# Crystals that contain gadolinium: degree of spin polarisation near the Fermi level and net spin moment per atom

This table presents the degree of spin polarisation near the Fermi level and net spin moment per atom of 9 crystals that contain gadolinium. The values were computed with LDA using FLEUR. Before the calculations, the structures were relaxed with PBEsol. Unlike the other columns, the mean atomic mass is determined by the formula alone and was not calculated.

```
crystal              degree of spin polarisation (%)  mean atomic mass (u)  net moment per atom (μB)
GdCu (CsCl type)                                7.49                   110                      3.54
GdRu2Ge2 (I4/mmm)                              10.53                   101                      1.41
GdRu2Si2 (I4/mmm)                              12.59                    83                      1.41
GdYSi4 (I-4m2)                                 18.25                    60                      1.13
GdIrSi3 (I4mm)                                 19.36                    87                      1.37
GdScSi4 (I-4m2)                                21.00                    52                      1.13
GdMn2 (cubic Laves)                            29.55                    89                      0.24
GdIn5Rh (P4/mmm)                               35.06                   119                      0.97
GdRu2Pb2 (I4/mmm)                              37.99                   155                      1.39
```

The extremes of the degree of spin polarisation near the Fermi level in this set are GdRu2Pb2, at 37.99 %, and GdCu, at 7.49 %, the former being the highest and the latter the lowest. As a rule, those crystals whose degree of spin polarisation near the Fermi level is higher have a net spin moment per atom that is smaller. An exception is GdRu2Pb2 compared with GdYSi4. Its degree of spin polarisation near the Fermi level is higher: 37.99 % versus 18.25 %. Its net spin moment per atom is larger: 1.39 μB versus 1.13 μB.